Calculated shear modulus and elastic constant C44 for crystals of space group P3m1

This section looks at 14 crystals of space group P3m1. For each of them, the shear modulus and elastic constant C44 were calculated with PET-MAD-S 1.6, using UPET 0.3.1.

```
crystal     shear modulus (GPa)  C44 (GPa)
LuCuHgAs2                 28.44      22.51
AlB2AsP2                  87.14      76.33
Cu4BrCl3                  10.41       8.30
Ge7SnPb4                  21.29      18.71
CuPdSnSb                  31.45      40.42
Al2GaAs2N                 41.82      41.10
GaBP2                     80.72      69.64
Al3Ga3Sb5P                31.93      28.71
Na3Li3P2                   8.99       8.62
K2Ge2SbP                  18.73      18.01
Cd3HgTe2S2                11.19       7.60
Al2SbP                    33.53      28.45
AuPdSnSb                  16.11      17.32
Ti3VAl2N2                115.65     135.28
```

Crystals with a higher shear modulus mostly have a higher elastic constant C44 as well, although this is a tendency and not a strict rule. Cd3HgTe2S2 and Na3Li3P2 go against this tendency. Cd3HgTe2S2 has the higher shear modulus of the two (11.19 GPa against 8.99 GPa), but its elastic constant C44 (7.60 GPa) is lower than that of Na3Li3P2 (8.62 GPa). The highest shear modulus is found for Ti3VAl2N2 and the lowest for Na3Li3P2, with values of 115.65 GPa and 8.99 GPa.